### Computed values for crystals of four elements: band gaps

I calculated the band gaps of 18 crystals of four elements with PBE0@PBE, using GPAW, and put the results in the table below. The crystal structures come from a prior PBE relaxation. I didn't compute the mean atomic mass. It is simply worked out from the formula.

```
crystal       structure  mean atomic mass (u)  band gap (eV)
Pb4AsTe2Br           P1                 154.9            1.2
MgHg3SeS3            Pm                 100.2            1.5
ZnCd3HgTe5          R3m                 124.1            1.5
Sr2NbInN4          C2/m                  54.9            2.1
Be2Cd2TeSe3        Pmm2                  75.9            2.3
GaPb2SbO6        P4/mmm                  70.2            2.4
ZnAg2SiSe4          I-4                  78.1            2.4
AlGaInP3           Imm2                  50.7            2.8
Cd2PbSe2S          Imm2                 103.7            2.9
BaCaSn2O6        P4/mmm                  51.1            3.2
SiGeSn2O8            Pm                  38.8            3.7
AlGaWO6         P-42_1m                  41.8            3.9
Hf2SnPbO6          Amm2                  77.9            4.0
LaY2NbO7           Cmcm                  47.4            5.7
MgZrAl2O6           R32                  26.5            6.3
Cs2Ca2Br3Cl3      P-6m2                  69.2            6.5
NaHClF              R3m                  19.6            6.9
LaLuAl2O6          Imm2                  46.4            7.1
```

Of all the entries, LaLuAl2O6 comes out with the largest band gap (7.1 eV), while the smallest band gap belongs to Pb4AsTe2Br (1.2 eV). I see a tendency for a higher mean atomic mass to come with a smaller band gap, with a few entries that don't follow it. It doesn't hold for every pair. For Cd2PbSe2S I get a mean atomic mass of 103.7 u and a band gap of 2.9 eV, for Sr2NbInN4 a mean atomic mass of 54.9 u and a band gap of 2.1 eV, so Cd2PbSe2S has the higher mean atomic mass but its band gap is larger.